Band gaps across crystals that contain zinc

Here are 13 crystals that contain zinc. Their band gaps were calculated with B1WC in VASP 6.6.1. Relaxation was done separately, with r2SCAN. Mean atomic masses are from the formulas, not from the runs.

| crystal | mean atomic mass (u) | band gap (eV) |
|---|---|---|
| Mg2ZnCdS4 (P3m1) | 44 | 2.99 |
| InGaZnO4 (R3m) | 45 | 2.66 |
| ZnSiAs2 (I-42d) | 61 | 1.85 |
| Zn2Si2SbAs3 (C2) | 67 | 1.42 |
| Zn2SeS (P-4m2) | 60 | 2.58 |
| Zn4Se3S (P-43m) | 66 | 2.41 |
| Mg2ZnCdO4 (P3m1) | 36 | 2.27 |
| Mg4ZnCdO6 (P-3m1) | 31 | 3.67 |
| Mg2ZnCdTe4 (P3m1) | 92 | 2.00 |
| ZnS (zinc blende) | 49 | 3.18 |
| ZnSiSbAs (I2_12_12_1) | 73 | 1.07 |
| LiZnAs (half-Heusler) | 49 | 1.53 |
| Mg4ZnHgO6 (P-3m1) | 38 | 2.43 |

At 3.67 eV, the band gap of Mg4ZnCdO6 is the largest here. The band gap of ZnSiSbAs, 1.07 eV, is the smallest. Crystals with a higher mean atomic mass mostly have a smaller band gap. ZnS breaks the pattern relative to Mg2ZnCdO4, with a higher mean atomic mass (49 u vs 36 u) but a larger band gap (3.18 eV vs 2.27 eV). Split the table: the 4 crystals that contain arsenic average 1.47 eV in band gap, the others 2.69 eV. These results say nothing about whether each crystal can be synthesised, and a few of them exist only on paper.